### Calculated values: minimum direct gaps of crystals of space group R-3

The following 6 crystals of space group R-3 are shown with minimum direct gaps. The calculations used optB88-vdW and were run in SIESTA. All calculations start from structures relaxed with PBEsol. The mean atomic mass is fixed by the formula. It is not an output of the calculations.

```
crystal    mean atomic mass (u)  minimum direct gap (eV)
LiNbO3                       30                    3.917
MgTiO3                       24                    3.653
Li2TaNbO6                    38                    2.972
MgSnO3                       38                    2.912
AlGaO3                       29                    4.263
MgSiO3                       20                    6.302
```

MgSiO3 has the largest minimum direct gap in the table, 6.302 eV. MgSnO3 has the smallest minimum direct gap, 2.912 eV. Most pairs of crystals follow one pattern. The one with the larger minimum direct gap has the lower mean atomic mass. Not every pair fits. For LiNbO3 the minimum direct gap is 3.917 eV, for MgTiO3 it is 3.653 eV, so LiNbO3 has the larger minimum direct gap. Its mean atomic mass, 30 u, is still higher than that of MgTiO3, 24 u.